The table below holds 9 crystals that contain germanium. Its columns give the minimum direct gap, density and effective electron mass. The values come from calculations with PBEsol in GPAW.

```
crystal           minimum direct gap (eV)  density (g/cm³)  electron mass (mₑ)
Rb2GeSe3 (C2/m)                       1.5            3.950                0.94
TiGeC2 (P3m1)                         1.4            4.803                0.65
GeSnS4 (I-4)                          2.0            3.478                0.33
GeO2 (Fd-3m)                          2.4            2.698                0.30
YTaGe2O6 (Fm-3m)                      1.3            6.098                0.28
Si11Ge5 (Pm)                          0.5            3.332                0.27
Na2MgGeO4 (Pmm2)                      0.3            4.117                0.26
CsGeI2Br (Pmm2)                       0.5            4.658                0.20
GeSn3O8 (P2/m)                        1.0            6.734                0.19
```

GeO2 has the largest minimum direct gap here, 2.4 eV. Na2MgGeO4 has the smallest, 0.3 eV. A larger minimum direct gap usually means a larger effective electron mass in this table. The link is a tendency, not an exact one. One exception is GeO2 against Rb2GeSe3. GeO2 has the larger minimum direct gap (2.4 eV against 1.5 eV). Yet its effective electron mass is smaller: 0.30 mₑ against 0.94 mₑ.

Not every crystal in this list is known to be makeable. Calculations of this kind do not settle that. A few exist only on paper.